## Films that contain lead: band gap, electron affinity and surface energy

We calculated the band gap, electron affinity and surface energy of 9 films that contain lead. The method was r2SCAN, and the program was VASP 6.6.1.

```json
[
  {"crystal": "Ca2PbO4(010)", "crystal structure": "Pbam", "film": "14.6 Å", "band gap (eV)": 1.97, "electron affinity (eV)": 3.220, "surface energy (J/m²)": 1.2},
  {"crystal": "Pb4TeSeS2(100)", "crystal structure": "C2/m", "film": "7.0 Å", "band gap (eV)": 0.67, "electron affinity (eV)": 4.688, "surface energy (J/m²)": 0.6},
  {"crystal": "Pb4Te3S(100)", "crystal structure": "C2/m", "film": "21.8 Å", "band gap (eV)": 1.06, "electron affinity (eV)": 4.192, "surface energy (J/m²)": 0.4},
  {"crystal": "Pb6Te5Se(10-10)", "crystal structure": "P-3m1", "film": "7.8 Å", "band gap (eV)": 0.83, "electron affinity (eV)": 4.091, "surface energy (J/m²)": 0.4},
  {"crystal": "RbPb2AsBr2(11-20)", "crystal structure": "P-6m2", "film": "6.4 Å", "band gap (eV)": 0.85, "electron affinity (eV)": 3.770, "surface energy (J/m²)": 0.3},
  {"crystal": "SnPb2Se3(100)", "crystal structure": "I4/mmm", "film": "8.6 Å", "band gap (eV)": 1.09, "electron affinity (eV)": 3.632, "surface energy (J/m²)": 0.2},
  {"crystal": "Sn2Pb3Se4S(11-20)", "crystal structure": "R3m", "film": "4.2 Å", "band gap (eV)": 1.56, "electron affinity (eV)": 3.243, "surface energy (J/m²)": 0.2},
  {"crystal": "MgPb2Te2Se(110)", "crystal structure": "I4mm", "film": "12.6 Å", "band gap (eV)": 0.92, "electron affinity (eV)": 3.694, "surface energy (J/m²)": 0.2},
  {"crystal": "Sn4PbSe5(110)", "crystal structure": "I4/mmm", "film": "12.0 Å", "band gap (eV)": 0.82, "electron affinity (eV)": 3.409, "surface energy (J/m²)": 0.1}
]
```

The band gap and the electron affinity tend to move in opposite ways. A larger band gap usually comes with a smaller electron affinity. Sn4PbSe5(110) and Pb4Te3S(100) are a counterexample. With 1.06 eV against 0.82 eV, Pb4Te3S(100) has the larger band gap. But its electron affinity is larger: 4.192 eV, against 3.409 eV for Sn4PbSe5(110). Group the crystals that contain tellurium. There are 4 of them, with a mean band gap of 0.87 eV. The others average 1.26 eV.